We calculated the maximum shift of a host atom and maximum gap near the Fermi level of 20 point defects in crystals that contain silicon. The method was PBEsol. The program was GPAW. The results are collected in the table below.

```
crystal,crystal structure,defect,max. shift of a host atom (Å),max. gap near the Fermi level (eV)
Si3Ge,R3m,"Ge-on-Si antisite (next to 4 Si), cell of 64 atoms",0.0,0.419
SiGe,Imm2,"Ge-on-Si antisite (site 5 of 5), cell of 30 atoms",0.0,0.269
Si9Ge,R3m,"Ge-on-Si antisite (site 2 of 9), cell of 30 atoms",0.0,0.404
Si7Ge,C2/m,"Ge-on-Si antisite (site 1 of 7), cell of 32 atoms",0.0,0.493
SiGe3,R3m,"Ge-on-Si antisite, cell of 28 atoms",0.0,0.306
ZrPtSi,half-Heusler,"Li interstitial, cell of 25 atoms",0.1,1.342
SiGeO4,Cmmm,"Ge-on-Si antisite, −1.5% biaxial strain in the (001) plane, cell of 24 atoms",0.1,3.050
Si3Ge7,R3m,"Li interstitial, cell of 31 atoms",0.1,0.398
Si2GeN4,Cc,"Ge vacancy, cell of 27 atoms",0.1,2.668
Mg2SiGeN4,Pc,"Si-on-Ge antisite, cell of 32 atoms",0.1,3.399
TiSi2GeO8,Immm,"Ti-on-Si antisite, cell of 36 atoms",0.1,1.537
Mg3ZnSiGeO8,P3m1,"O vacancy (site 3 of 4), cell of 27 atoms",0.1,2.313
Si5Ge,Imm2,"Ge interstitial, cell of 31 atoms",0.2,0.421
Si7Ge7Sn2,C2,"Sn-on-Si antisite (next to 1 Ge and 3 Si), cell of 32 atoms",0.2,0.300
SiGeSn2O8,C2,"Ge-on-Sn antisite, cell of 24 atoms",0.2,2.804
SiC,Cmc2_1,"Si interstitial, +2% biaxial strain in the (11-20) plane, cell of 33 atoms",0.2,0.235
Si,diamond,"O interstitial, cell of 33 atoms",0.4,0.439
Ge2SiN4,Imma,"Ge vacancy (4-fold site), cell of 27 atoms",0.4,1.797
La3AgSiS7,P6_3,"La interstitial, cell of 25 atoms",1.1,0.701
Si3Ge3N8,R3,"Si interstitial, cell of 29 atoms",1.4,1.287
```

The maximum gap near the Fermi level and the maximum shift of a host atom do not follow each other in any clear way. Knowing one does not tell you the other in this table.